VASP 6.6.1 was used with PBE to calculate the net spin moment per atom outside the frozen 4f shells, formation energy and volume per atom of 10 crystals that contain terbium. The table gives the results. The column of mean atomic mass is not output of the calculations. It is taken from the formula.

<table>
<tr><th>crystal</th><th>mean atomic mass (u)</th><th>net moment per atom, without frozen 4f (μB)</th><th>formation energy (eV/atom)</th><th>volume per atom (Å³)</th></tr>
<tr><td>NdTbNi2C8 (I4/mmm)</td><td>43.05</td><td>0.00</td><td>0.810</td><td>9.45</td></tr>
<tr><td>TbCr9Cd2 (P4/mbm)</td><td>70.98</td><td>0.14</td><td>0.438</td><td>15.00</td></tr>
<tr><td>Tb2Mg16Mn7 (Amm2)</td><td>43.65</td><td>0.15</td><td>0.257</td><td>21.23</td></tr>
<tr><td>TbDyVB2 (Pnma)</td><td>78.80</td><td>0.19</td><td>0.097</td><td>18.48</td></tr>
<tr><td>Tb2MnAl12 (P4/nbm)</td><td>46.44</td><td>0.15</td><td>-0.194</td><td>19.09</td></tr>
<tr><td>TbNi5Hg (R-3m)</td><td>93.28</td><td>0.18</td><td>-0.236</td><td>14.43</td></tr>
<tr><td>Tb2Cr4Si5 (Ibam)</td><td>60.57</td><td>0.00</td><td>-0.370</td><td>14.88</td></tr>
<tr><td>Tb5MnBi3 (P6_3/mcm)</td><td>164.06</td><td>0.34</td><td>-0.482</td><td>27.46</td></tr>
<tr><td>Tb3Ni4Ge4 (Immm)</td><td>91.10</td><td>0.00</td><td>-0.723</td><td>16.98</td></tr>
<tr><td>Tb2Mn6P5 (I4/mmm)</td><td>61.72</td><td>0.00</td><td>-0.792</td><td>14.16</td></tr>
</table>

TbNi5Hg and Tb2Mn6P5 have nearly the same volume per atom, 14.43 Å³ and 14.16 Å³. Their net spin moment per atom outside the frozen 4f shells differs clearly, 0.18 μB against 0.00 μB. Crystals with a larger volume per atom mostly have a larger net spin moment per atom outside the frozen 4f shells as well. Tb3Ni4Ge4 is an exception. Its volume per atom is larger than that of TbNi5Hg, 16.98 Å³ against 14.43 Å³. Yet its net spin moment per atom outside the frozen 4f shells is smaller, 0.00 μB against 0.18 μB.